The table gives calculated values of the density of states near the Fermi level and formation energy for 7 crystals of space group C2/m that contain carbon. The calculations were done in VASP 6.6.1 with PBE. Unlike the other columns, the mean atomic mass was not calculated in the runs but simply worked out from the formula.

| crystal | DOS within 0.2 eV of the Fermi level (states/eV per atom) | formation energy (eV/atom) | mean atomic mass (u) |
|---|---|---|---|
| Zr2CN | 0.264 | -1.39 | 52.1 |
| ZrHf2WC4 | 0.303 | -0.74 | 85.0 |
| Ta4NbC5 | 0.330 | -0.64 | 87.7 |
| ZrHf2CrC4 | 0.344 | -0.60 | 68.5 |
| Zr2TaMoC4 | 0.356 | -0.65 | 63.4 |
| ZrHf2MoC4 | 0.358 | -0.73 | 74.0 |
| Nb4V2C3 | 0.558 | -0.49 | 56.6 |

Nb4V2C3 has the highest density of states near the Fermi level in the table (0.558 states/eV per atom), while the lowest density of states near the Fermi level belongs to Zr2CN (0.264 states/eV per atom). There is a general tendency for the density of states near the Fermi level and the formation energy to rise together, so a higher density of states near the Fermi level usually comes with a higher formation energy. ZrHf2MoC4 departs from this tendency: its density of states near the Fermi level is higher than that of Ta4NbC5 (0.358 states/eV per atom against 0.330 states/eV per atom), yet its formation energy is lower (-0.73 eV/atom against -0.64 eV/atom). The series ZrHf2CrC4 0.344 states/eV per atom, ZrHf2MoC4 0.358 states/eV per atom, ZrHf2WC4 0.303 states/eV per atom changes only one element, which moves down a group of the periodic table. The density of states near the Fermi level does not change in a single direction along it.